The substitution energy and change in volume per atom of 8 point defects in crystals that contain zirconium were calculated with r2SCAN, using VASP, and are collected in the table.

\begin{tabular}{lrrrr}
\hline
crystal & crystal structure & defect & substitution energy (eV) & change in volume (\%) \\
\hline
Zr3SiO8 & Cmmm & Bi-doped, cell of 24 atoms & 8.27 & 2.166 \\
Zr3HfN4 & Cmmm & Bi-doped, cell of 32 atoms & 7.80 & 2.533 \\
LiZrAlPd & F-43m & Mg-doped, cell of 32 atoms & 1.00 & 1.305 \\
Zr5Si3 & P6\_3/mcm & Sn-doped, cell of 32 atoms & 0.94 & 1.554 \\
ZrAl3 & Cu3Au type & Nb-doped, cell of 32 atoms & 0.88 & -1.051 \\
ZrSnSe2S2 & Cc & Sb-doped, cell of 24 atoms & 0.59 & 0.285 \\
ZrWN2 & P-6m2 & Hf-doped, cell of 32 atoms & -0.15 & -0.217 \\
YZrHCl & R3m & Bi-doped, cell of 28 atoms & -1.07 & -0.810 \\
\hline
\end{tabular}

On the whole, the change in volume per atom is larger where the substitution energy is higher. The tendency does not hold for Nb-doped ZrAl3 and Hf-doped ZrWN2. Although Nb-doped ZrAl3 has the higher substitution energy of the two (0.88 eV, -0.15 eV), its change in volume per atom of -1.051 % is smaller than the -0.217 % of Hf-doped ZrWN2. The defects are neutral, and their energies are for atoms exchanged with the pure elements.